### Current results on minimum direct gap and electron affinity for single layers

So far I have finished 19 single layers. The table shows their minimum direct gap and electron affinity, all calculated with MS2 in GPAW. For the structures I used geometries previously relaxed with PBE.

| crystal | minimum direct gap (eV) | electron affinity (eV) |
|---|---|---|
| SiGeSe2S2 | 0.6 | 5.8 |
| In2Se3 | 0.9 | 5.7 |
| GeSnSe2S2 | 0.7 | 5.6 |
| GeSnSe4 | 0.6 | 5.6 |
| Hf3TeS5 | 1.6 | 5.0 |
| SnBrN | 1.6 | 4.9 |
| GeBiSbS4 | 1.3 | 4.9 |
| GeBiSbSe4 | 1.1 | 4.8 |
| As2Se3 | 1.3 | 4.7 |
| Y2Se3 | 2.9 | 4.6 |
| ZrBrN | 2.1 | 4.5 |
| BiSb5Te9 | 1.0 | 4.5 |
| PtSe2 | 1.7 | 4.4 |
| WMoS4 | 1.7 | 4.3 |
| WMoTe4 | 1.1 | 3.9 |
| SnSe | 1.3 | 3.6 |
| LuBiI6 | 3.2 | 3.6 |
| SnO | 3.3 | 2.5 |
| PbO | 2.7 | 2.1 |

Of the crystals in the table, SiGeSe2S2 has the largest electron affinity (5.8 eV) and PbO the smallest electron affinity (2.1 eV). On the whole, a smaller minimum direct gap is mostly found in the crystals whose electron affinity is larger.

The trend does not hold for Hf3TeS5 and BiSb5Te9. Although the electron affinity of Hf3TeS5 is larger (5.0 eV compared with 4.5 eV), its minimum direct gap of 1.6 eV is larger than the 1.0 eV of BiSb5Te9. I also found Y2Se3 and SnSe to go against the trend. The electron affinity of Y2Se3 is larger, at 4.6 eV compared with 3.6 eV for SnSe, but its minimum direct gap is larger, at 2.9 eV against 1.3 eV.